Calculated band gaps (method PBE+D3(BJ), code GPAW) are tabulated for 11 crystals that contain germanium. Before these calculations, all structures were relaxed with PBEsol. The mean atomic mass follows directly from the composition and is not a calculated quantity.

```
crystal    structure  band gap (eV)  mean atomic mass (u)
Mg2SiGeN4       P2_1          3.475                  25.7
SiGeO4        I4_1md          3.042                  27.5
Si2GeSnO8       Cmmm          2.549                  31.3
Si2GeC            Cm          0.000                  35.2
Ge3N4         P6_3/m          2.178                  39.1
KAgGeO3         C2/c          0.941                  44.6
Si2GeSnC2       P3m1          0.000                  45.3
SnGeSiC         P3m1          0.000                  57.9
Rb4GeS4        P-43m          2.296                  60.3
MgGeAs2       Pna2_1          0.771                  61.7
Ge4SnC            Cm          0.000                  70.2
```

Where the band gap is larger, the mean atomic mass is usually lower. Rb4GeS4 has a larger band gap than Si2GeC, 2.296 eV against 0.000 eV, but a higher mean atomic mass, 60.3 u against 35.2 u. This runs against the trend.

Compared with measurement, PBE+D3(BJ) band gaps are usually too small. Some of the crystals exist only on paper. The calculations do not settle which can be made.